For 14 crystals that contain magnesium, we report the density, volume per atom and band gap as obtained from calculations with HSE06+D3, run in VASP 6.6.1. The mean atomic mass is included for reference and comes from the formula, not from the calculations.

```
crystal,mean atomic mass (u),density (g/cm³),volume per atom (Å³),band gap (eV)
MgCl2 (R-3m),31.7,2.30,22.9,7.050
MgH6C2 (P2_1/c),6.0,1.21,8.3,4.880
MgPSe3 (R-3),58.4,4.01,24.2,3.074
Mg2Al2Te2S3 (P-3m1),50.4,3.50,23.9,3.035
MgSe (rock salt),51.6,4.30,19.9,2.684
Mg2AsPSe6 (R3),62.8,4.21,24.8,2.609
MgAsSe3 (R-3),67.2,4.42,25.3,2.487
Mg2Sc2Te2S3 (P-3m1),54.4,3.46,26.1,2.427
MgSc2Se4 (R-3m),61.4,3.68,27.7,2.385
Mg2Al2Se5 (P-3m1),55.3,3.96,23.2,2.210
MgAl2Se4 (R-3m),56.3,3.89,24.1,2.155
Mg2Ga2Te2S3 (P-3m1),59.9,4.17,23.9,2.111
Mg2In2Te2S3 (P-3m1),70.0,4.45,26.1,2.012
MgGa2Se4 (R-3m),68.5,4.69,24.3,1.317
```

The volume per atom is largest for MgSc2Se4, with 27.7 Å³, and smallest for MgH6C2, with 8.3 Å³. Across the table, crystals with a larger volume per atom tend to have a higher mean atomic mass as well, although the trend is not strict. An example that runs the other way is Mg2Sc2Te2S3, whose volume per atom of 26.1 Å³ is larger than the 23.9 Å³ of Mg2Ga2Te2S3, while its mean atomic mass, 54.4 u, is lower than the 59.9 u found for Mg2Ga2Te2S3.

Not every crystal here is known to be makeable, since calculations of this kind do not settle that question, and some exist only on paper.